# Mean nearest-neighbour distance and surface energy across a set of films that contain carbon

We calculated the mean nearest-neighbour distance and surface energy of 16 films that contain carbon with MACE-MPA-0, running the calculations in MACE. The table gathers the results.

<table>
<tr><th>crystal</th><th>crystal structure</th><th>film</th><th>mean nearest-neighbour distance (Å)</th><th>surface energy (J/m²)</th></tr>
<tr><td>Zr6CN5(100)</td><td>C2/m</td><td>14.5 Å</td><td>2.25</td><td>2.348</td></tr>
<tr><td>HfMoCN(11-20)</td><td>P3m1</td><td>7.5 Å</td><td>2.09</td><td>2.074</td></tr>
<tr><td>TiV2C2(11-20)</td><td>R-3m</td><td>7.3 Å</td><td>2.00</td><td>2.907</td></tr>
<tr><td>Si3Ge2SnC2(11-20)</td><td>P3m1</td><td>9.0 Å</td><td>2.10</td><td>0.635</td></tr>
<tr><td>WMo2C3(11-20)</td><td>P-6m2</td><td>4.3 Å</td><td>2.09</td><td>3.370</td></tr>
<tr><td>TiTaNbC3(010)</td><td>Imm2</td><td>8.8 Å</td><td>2.14</td><td>1.937</td></tr>
<tr><td>YNiC2(010)</td><td>Amm2</td><td>9.0 Å</td><td>1.80</td><td>2.119</td></tr>
<tr><td>TaSiC2(11-20)</td><td>P6_3mc</td><td>6.4 Å</td><td>1.88</td><td>1.677</td></tr>
<tr><td>Hf2InC(10-10)</td><td>P6_3/mmc</td><td>8.6 Å</td><td>2.43</td><td>2.089</td></tr>
<tr><td>Ta2C(10-10)</td><td>CdI2 type</td><td>13.4 Å</td><td>2.16</td><td>3.203</td></tr>
<tr><td>Ta2NbCN2(010)</td><td>Amm2</td><td>18.5 Å</td><td>2.09</td><td>2.515</td></tr>
<tr><td>V2AlC(10-10)</td><td>P6_3/mmc</td><td>5.0 Å</td><td>2.14</td><td>2.905</td></tr>
<tr><td>Hf2CN(010)</td><td>Pmmn</td><td>6.9 Å</td><td>2.24</td><td>1.796</td></tr>
<tr><td>VWCN(11-20)</td><td>R3m</td><td>9.0 Å</td><td>2.00</td><td>1.994</td></tr>
<tr><td>ZrVC2(10-10)</td><td>R-3m</td><td>3.6 Å</td><td>2.08</td><td>2.624</td></tr>
<tr><td>VSi3C4(11-20)</td><td>P3m1</td><td>4.7 Å</td><td>1.83</td><td>2.226</td></tr>
</table>

The largest mean nearest-neighbour distance belongs to Hf2InC(10-10) (2.43 Å), the smallest to YNiC2(010) (1.80 Å). Knowing the surface energy of a crystal in this table tells you little about its mean nearest-neighbour distance.